### Crystals that contain nickel: density and volume per atom

Using SIESTA 5.4.2 at the LDA level, we have calculated the density and volume per atom of 10 crystals that contain nickel, and the table below sets them side by side.

| crystal | structure | density (g/cm³) | volume per atom (Å³) |
|---|---|---|---|
| MgCoNi2C | P4/mmm | 6.81 | 10.4 |
| GaNiCu | P3m1 | 9.03 | 11.8 |
| Ni3Sn | P6_3/mmc | 10.04 | 12.2 |
| Ni2CuSn | F-43m | 10.02 | 12.4 |
| InCoNiCu | F-43m | 9.84 | 12.5 |
| CoNiPtSi6 | Imm2 | 6.56 | 13.5 |
| Ni2Pt4Ge3 | Amm2 | 14.70 | 14.0 |
| Ni2Mo2SiGe3 | Pm | 8.08 | 14.3 |
| In2NiCu | P2/m | 8.64 | 16.9 |
| NiPdTe2Se2 | P2/m | 7.79 | 20.6 |

The density does not appear to follow the volume per atom in any clear way across this table. We can write the density as the mean atomic mass over the volume per atom. If the mass is given in u and the volume in Å³, a factor of 1.6605 converts the result to g/cm³. Of the crystals in the table, NiPdTe2Se2 has the largest volume per atom, 20.6 Å³, and MgCoNi2C the smallest, 10.4 Å³.

Whether all of these crystals can be made is not something calculations of this kind reveal, and some exist only on paper.